Ionisation energy, minimum direct gap, electron affinity and effective electron mass across sheets that contain titanium

Below are ionisation energy, minimum direct gap, electron affinity and effective electron mass of 6 sheets that contain titanium. The values come from PBE+D3(BJ) calculations run in GPAW.

```
crystal            form  ionisation energy (eV)  minimum direct gap (eV)  electron affinity (eV)  electron mass (mₑ)
ZrHf2TiS8      2 layers                     6.2                     0.57                    5.60                 0.5
Hf2TiS6    single layer                     6.1                     0.58                    5.57                 0.5
Hf4TiS10       2 layers                     6.2                     0.61                    5.58                 0.6
TiSn2S6    single layer                     6.4                     0.94                    5.79                 0.8
Ti2CO2         2 layers                     6.7                     1.02                    5.69                 0.5
ZrHfTiS6   single layer                     6.2                     1.10                    5.49                 0.5
```

Ionisation energy is highest for Ti2CO2, at 6.7 eV, and lowest for Hf2TiS6, at 6.1 eV. As a rule, the ionisation energy is higher in crystals whose electron affinity is larger. Hf2TiS6 and ZrHfTiS6 go against this tendency. Hf2TiS6 has the larger electron affinity (5.57 eV against 5.49 eV), yet its ionisation energy is lower: 6.1 eV against 6.2 eV.